Below you'll find minimum direct gaps of 9 crystals that contain antimony, as calculated with LDA in SIESTA. All calculations start from structures already relaxed with PBE. Mean atomic mass in the table comes from the formula, not from the calculations.

```
crystal      structure  mean atomic mass (u)  minimum direct gap (eV)
Al2SbAs            R3m                 62.66                    0.285
Al4GaSb5           R3m                 78.65                    0.470
Bi2Sb2Te5Se         Cm                137.85                    0.402
Li6BiSb          P-6m2                 46.55                    1.232
Al3SbAs2          P3m1                 58.76                    0.532
Al6Sb2As3P        P3m1                 55.10                    0.319
Al2SbP              Cm                 51.67                    0.870
B2SbAs             R3m                 54.58                    1.373
K3Nb2SbO9       P4/mmm                 37.92                    1.291
```

B2SbAs has the largest minimum direct gap here (1.373 eV), and Al2SbAs the smallest (0.285 eV). By and large, the minimum direct gap is smaller for crystals whose mean atomic mass is higher. Not every crystal follows the trend. For Al4GaSb5 the mean atomic mass is 78.65 u, higher than the 55.10 u of Al6Sb2As3P, and still its minimum direct gap (0.470 eV) is larger than that of Al6Sb2As3P (0.319 eV).